The following table gives calculated values of density of states near the Fermi level, Fermi velocity and lattice parameter c for 7 crystals of the NiAs type. All calculations used PBE and were run in GPAW.

| crystal | DOS within 0.2 eV of the Fermi level (states/eV per atom) | mean Fermi velocity (×10⁵ m/s) | c (Å) |
|---|---|---|---|
| MnAs | 0.68 | 3.41 | 5.51 |
| RuSi | 0.54 | 2.29 | 5.98 |
| VP | 0.65 | 2.33 | 6.27 |
| HfP | 0.54 | 4.42 | 6.43 |
| TaP | 0.36 | 3.71 | 6.74 |
| SiSn | 0.52 | 9.45 | 7.11 |
| AlAg | 0.32 | 8.98 | 8.92 |

The lattice parameter c and the density of states near the Fermi level tend to run in opposite directions: where the lattice parameter c is larger, the density of states near the Fermi level is usually lower. An exception: VP has a larger lattice parameter c than RuSi (6.27 Å and 5.98 Å), but the density of states near the Fermi level of VP, 0.65 states/eV per atom, is higher than that of RuSi, 0.54 states/eV per atom. The lattice parameter c is largest for AlAg and smallest for MnAs, at 8.92 Å and 5.51 Å respectively.